### Computed ionisation energy, surface energy, electron affinity and mean nearest-neighbour distance for a set of films with (10-10) faces

We calculated the ionisation energy, surface energy, electron affinity and mean nearest-neighbour distance of 9 films with (10-10) faces with PBEsol, using VASP, and collect the results in the table below.

```
crystal            crystal structure    film  ionisation energy (eV)  surface energy (J/m²)  electron affinity (eV)  mean nearest-neighbour distance (Å)
Cs2ScCoBr6(10-10)              P-3m1  19.7 Å                    3.30                  0.101                     2.4                                2.813
ZrSiC2(10-10)                 P6_3mc   8.5 Å                    3.17                  1.293                     2.9                                1.922
ScGaN2(10-10)                   R-3m   4.5 Å                    3.05                  2.339                     3.0                                1.930
Al2GaB3N6(10-10)                P31m   4.3 Å                    5.00                  1.556                     3.2                                1.578
MgTe(10-10)                   P6_3mc   7.9 Å                    5.73                  0.360                     3.7                                2.745
ScAl2GaO6(10-10)               P-3m1   8.2 Å                    6.23                  1.240                     3.8                                1.861
CdTe(10-10)                 wurtzite  11.9 Å                    5.28                  0.237                     4.0                                2.768
PdTe2(10-10)               CdI2 type   3.5 Å                    4.47                  0.364                     4.4                                2.617
HgTe(10-10)                   P3_121  14.3 Å                    4.90                  0.285                     4.6                                2.741
```

Values of the mean nearest-neighbour distance span the interval between 1.578 Å, found for Al2GaB3N6(10-10), and 2.813 Å, found for Cs2ScCoBr6(10-10). For the majority of entries, a crystal whose surface energy is higher than that of another has a smaller mean nearest-neighbour distance. Comparing ScGaN2(10-10) and ScAl2GaO6(10-10) shows a deviation from this behaviour, since ScGaN2(10-10) combines a higher surface energy (2.339 J/m² against 1.240 J/m²) with a mean nearest-neighbour distance that is larger (1.930 Å against 1.861 Å).